**Crystals of space group P4/mmm compared by elastic constant C13 and density**

For 7 crystals of space group P4/mmm, we calculated the elastic constant C13 and density with PET-MAD-S 1.6, using UPET. The results are collected in the table that follows. Only the mean atomic mass does not come from the calculations, since it is determined by the formula.

| crystal | C13 (GPa) | density (g/cm³) | mean atomic mass (u) |
|---|---|---|---|
| NaBr2Cl | 1 | 2.8 | 55 |
| Sc6GaBiC2 | 41 | 5.2 | 57 |
| AlPbS2F | 41 | 6.0 | 63 |
| NbZn | 129 | 8.3 | 79 |
| HfNbGe2 | 35 | 9.2 | 104 |
| TaWGe4 | 74 | 11.7 | 109 |
| TiTa2Nb2Ru5 | 161 | 11.7 | 110 |

Crystals with a higher elastic constant C13 tend to have a higher mean atomic mass as well. One exception is Sc6GaBiC2. Its elastic constant C13 of 41 GPa is higher than the 35 GPa of HfNbGe2, but its mean atomic mass, at 57 u, is lower than that of HfNbGe2, at 104 u. No crystal here exceeds TiTa2Nb2Ru5 in elastic constant C13, which reaches 161 GPa, and none falls below NaBr2Cl, at 1 GPa.